**Values of ionisation energy, mean nearest-neighbour distance and electron affinity across films with (110) faces that contain sulfur**

We ran PBE calculations in SIESTA on 10 films with (110) faces that contain sulfur and collected their ionisation energy, mean nearest-neighbour distance and electron affinity in the table below.

| crystal | crystal structure | film | ionisation energy (eV) | mean nearest-neighbour distance (Å) | electron affinity (eV) |
|---|---|---|---|---|---|
| CdS(110) | zinc blende | 6.3 Å | 5.8 | 2.52 | 3.841 |
| HfSnS4(110) | – | 8 Å, S at the surface | 6.1 | 2.48 | 5.343 |
| TiSnS4(110) | Imma | 10.2 Å | 6.2 | 2.41 | 5.443 |
| Pb2TeS(110) | P4/mmm | 12.6 Å | 4.6 | 2.95 | 3.844 |
| CaS(110) | rock salt | 10.0 Å | 4.1 | 2.79 | 2.123 |
| Mg2BeHgS4(110) | – | 11 Å, Be at the surface | 5.2 | 2.47 | 5.048 |
| Zn5Se2S3(110) | – | 10 Å, Se at the surface | 5.7 | 2.34 | 3.513 |
| Na2S(110) | antifluorite | 11.6 Å | 4.2 | 2.80 | 1.991 |
| ZnS(110) | zinc blende | 15.4 Å | 6.2 | 2.35 | 3.782 |
| Hf3Sn3Te2S10(110) | – | 8 Å, Te at the surface | 5.4 | 2.51 | 5.339 |

The mean nearest-neighbour distance and the ionisation energy mostly move in opposite directions here, with a few crystals out of step. Take CdS(110) (mean nearest-neighbour distance 2.52 Å, ionisation energy 5.8 eV) and Mg2BeHgS4(110) (mean nearest-neighbour distance 2.47 Å, ionisation energy 5.2 eV). The first has the larger mean nearest-neighbour distance, but its ionisation energy is higher, which goes against the trend. Another case is HfSnS4(110) against Zn5Se2S3(110). With 2.48 Å, HfSnS4(110) has a larger mean nearest-neighbour distance than Zn5Se2S3(110) with 2.34 Å, and still the ionisation energy of HfSnS4(110), 6.1 eV, is higher than that of Zn5Se2S3(110), 5.7 eV. The mean nearest-neighbour distance ranges from 2.34 Å for Zn5Se2S3(110) up to 2.95 Å for Pb2TeS(110).